Minimum direct gap, density, volume per atom and effective electron mass of crystals that contain scandium: calculated values

Calculations were carried out with the unnamed plane-wave code at the r2SCAN+rVV10 level for 15 crystals that contain scandium. The minimum direct gap, density, volume per atom and effective electron mass obtained are listed below.

```json
[
  {"crystal": "Sc2Se3", "structure": "Pnma", "minimum direct gap (eV)": 0.44, "density (g/cm³)": 5.2, "volume per atom (Å³)": 20.98, "electron mass (mₑ)": 0.56},
  {"crystal": "Sc2GeS4", "structure": "R3m", "minimum direct gap (eV)": 1.12, "density (g/cm³)": 3.2, "volume per atom (Å³)": 21.83, "electron mass (mₑ)": 0.75},
  {"crystal": "ScPbPCl2", "structure": "P-6m2", "minimum direct gap (eV)": 1.13, "density (g/cm³)": 3.4, "volume per atom (Å³)": 34.88, "electron mass (mₑ)": 1.69},
  {"crystal": "Sc3BiTe2Se4", "structure": "Cm", "minimum direct gap (eV)": 1.15, "density (g/cm³)": 5.6, "volume per atom (Å³)": 27.27, "electron mass (mₑ)": 0.67},
  {"crystal": "Sc2GeTe4", "structure": "R-3m", "minimum direct gap (eV)": 1.16, "density (g/cm³)": 5.5, "volume per atom (Å³)": 29.10, "electron mass (mₑ)": 1.14},
  {"crystal": "Sc4GaN5", "structure": "C2/m", "minimum direct gap (eV)": 1.64, "density (g/cm³)": 4.8, "volume per atom (Å³)": 10.95, "electron mass (mₑ)": 0.33},
  {"crystal": "Sc5AlN6", "structure": "P-6m2", "minimum direct gap (eV)": 1.85, "density (g/cm³)": 3.6, "volume per atom (Å³)": 12.78, "electron mass (mₑ)": 0.48},
  {"crystal": "Sc3AlGaN5", "structure": "R3m", "minimum direct gap (eV)": 1.93, "density (g/cm³)": 4.9, "volume per atom (Å³)": 10.29, "electron mass (mₑ)": 0.41},
  {"crystal": "Ca2ScVO6", "structure": "I4/m", "minimum direct gap (eV)": 1.96, "density (g/cm³)": 4.0, "volume per atom (Å³)": 11.34, "electron mass (mₑ)": 1.04},
  {"crystal": "MgSc2Se4", "structure": "R-3m", "minimum direct gap (eV)": 2.19, "density (g/cm³)": 3.7, "volume per atom (Å³)": 27.36, "electron mass (mₑ)": 2.23},
  {"crystal": "YScInN3", "structure": "P3m1", "minimum direct gap (eV)": 2.38, "density (g/cm³)": 6.3, "volume per atom (Å³)": 12.77, "electron mass (mₑ)": 0.49},
  {"crystal": "Sc2Cl3F3", "structure": "P-6m2", "minimum direct gap (eV)": 2.49, "density (g/cm³)": 3.4, "volume per atom (Å³)": 15.65, "electron mass (mₑ)": 1.53},
  {"crystal": "ScAlGa2O6", "structure": "P-6m2", "minimum direct gap (eV)": 3.31, "density (g/cm³)": 4.9, "volume per atom (Å³)": 10.48, "electron mass (mₑ)": 0.30},
  {"crystal": "La3ScO6", "structure": "Cm", "minimum direct gap (eV)": 4.04, "density (g/cm³)": 6.0, "volume per atom (Å³)": 15.55, "electron mass (mₑ)": 3.14},
  {"crystal": "ScInO3", "structure": "R-3", "minimum direct gap (eV)": 4.11, "density (g/cm³)": 5.7, "volume per atom (Å³)": 12.12, "electron mass (mₑ)": 0.45}
]
```

The largest volume per atom in the table is found for ScPbPCl2 (34.88 Å³), and the smallest for Sc3AlGaN5 (10.29 Å³). A larger volume per atom is, in most cases, accompanied by a larger effective electron mass. Not every pair fits. For Sc3BiTe2Se4 the volume per atom is 27.27 Å³ and the effective electron mass is 0.67 mₑ. For La3ScO6 they are 15.55 Å³ and 3.14 mₑ. The effective electron mass of Sc3BiTe2Se4 is smaller, although its volume per atom is larger. Whether all of these crystals can be made is not shown by calculations of this kind, and some of them exist only on paper.